## Films with (001) faces that contain oxygen: band gap and electron affinity

Below are the band gap and electron affinity of 15 films with (001) faces that contain oxygen. All values were calculated with HSE06@PBE using GPAW. Before these calculations, we relaxed all structures with PBE.

```
crystal	crystal structure	film	band gap (eV)	electron affinity (eV)
NaLuO2(001)	I4_1/amd	10.1 Å	4.49	1.280
ZrHfO4(001)	P2_1	15.8 Å	4.45	1.323
BaO2(001)	I4/mmm	13.8 Å	4.07	1.654
Na2SO4(001)	Fddd	12.5 Å	6.46	1.906
PbSeO3(001)	P2_1/m	12.8 Å	4.45	2.303
Mg4ZnO5(001)	Immm	22.6 Å	3.45	2.534
Mg2ZnO3(001)	Immm	18.1 Å	3.11	2.686
ZrGeO4(001)	I4_1/a	10.7 Å	5.55	3.268
Mg3Si3S2O7(001)	–	7 Å, S at the surface	2.87	3.882
MoPbO4(001)	I4_1/a	9.2 Å	4.09	3.926
SiO2(001)	P4_32_12	8.8 Å	5.48	4.021
MgTa2O6(001)	P4_2/mnm	18.5 Å	4.71	4.085
ZnWO4(001)	P2/c	7.5 Å	4.56	4.248
MgGeO3(001)	C2/m	11.9 Å	4.19	4.293
ZnSn2O5(001)	Cmcm	10.4 Å	2.21	5.801
```

Across these crystals, the band gap does not follow the electron affinity in any obvious direction. ZnSn2O5(001) comes out on top for electron affinity with 5.801 eV, while NaLuO2(001) sits at the bottom with 1.280 eV.